The following table covers 6 crystals of the CsCl type that contain ruthenium. The formation energy, Drude plasma energy and lattice parameter a given there were calculated in ABINIT with PBEsol. Unlike the other columns, the mean atomic mass is taken from the formula rather than from the calculations.

```
crystal  formation energy (eV/atom)  mean atomic mass (u)  Drude plasma energy (eV)  a (Å)
ZrRu                        -0.6423                    96                      4.97   3.23
RuSi                        -0.7201                    65                      5.70   2.91
AlRu                        -0.6382                    64                      7.86   2.98
VRu                         -0.2112                    76                      6.01   2.97
TiRu                        -0.7510                    74                      5.01   3.05
HfRu                        -0.7845                   140                      4.44   3.21
```

The highest Drude plasma energy belongs to AlRu (7.86 eV), and the lowest Drude plasma energy to HfRu (4.44 eV). There is a general tendency for the Drude plasma energy to be lower where the mean atomic mass is higher. For VRu and RuSi the tendency is reversed. The mean atomic mass is 76 u for VRu and 65 u for RuSi, while the Drude plasma energy is 6.01 eV and 5.70 eV, so that the Drude plasma energy of VRu is higher despite its higher mean atomic mass. For RuSi and AlRu, the mean atomic mass hardly differs (65 u against 64 u), while the Drude plasma energy differs clearly (5.70 eV against 7.86 eV).